This table lists density and mean nearest-neighbour distance for 14 crystals that contain sulfur. All values were calculated with HSEsol in the unnamed code.

\begin{tabular}{lrr}
\hline
crystal & density (g/cm³) & mean nearest-neighbour distance (Å) \\
\hline
W2S3O3 (C2/m) & 5.16 & 1.9885 \\
WS3 (P4/nmm) & 3.93 & 2.1939 \\
ZnGa2CdCu2S6 (P1) & 4.53 & 2.2840 \\
GaCdCuS3 (Cm) & 4.67 & 2.3032 \\
GaCuSeS (Cc) & 5.13 & 2.3070 \\
ScSbS2 (C2/c) & 4.17 & 2.5515 \\
Sc2BiSbS4 (C2) & 4.86 & 2.5683 \\
ScBiS2 (C2/c) & 5.52 & 2.5852 \\
Hf2S (P6\_3/mmc) & 11.38 & 2.6023 \\
Zr2S (P6\_3/mmc) & 6.03 & 2.6179 \\
CdS (rock salt) & 6.13 & 2.6950 \\
CdSnS2 (P4/mmm) & 5.70 & 2.7765 \\
CdPbS2 (P4/mmm) & 7.02 & 2.8280 \\
PbS (rock salt) & 7.74 & 2.9501 \\
\hline
\end{tabular}

The density ranges from 3.93 g/cm³ for WS3 to 11.38 g/cm³ for Hf2S. Where the mean nearest-neighbour distance is larger, the density is usually higher too.

ScSbS2 and W2S3O3 are one exception to this. The mean nearest-neighbour distance of ScSbS2 is larger (2.5515 Å against 1.9885 Å). Its density is lower (4.17 g/cm³ against 5.16 g/cm³). Compare ScBiS2 with Hf2S. Their mean nearest-neighbour distances nearly match, at 2.5852 Å and 2.6023 Å. Their densities do not, at 5.52 g/cm³ and 11.38 g/cm³.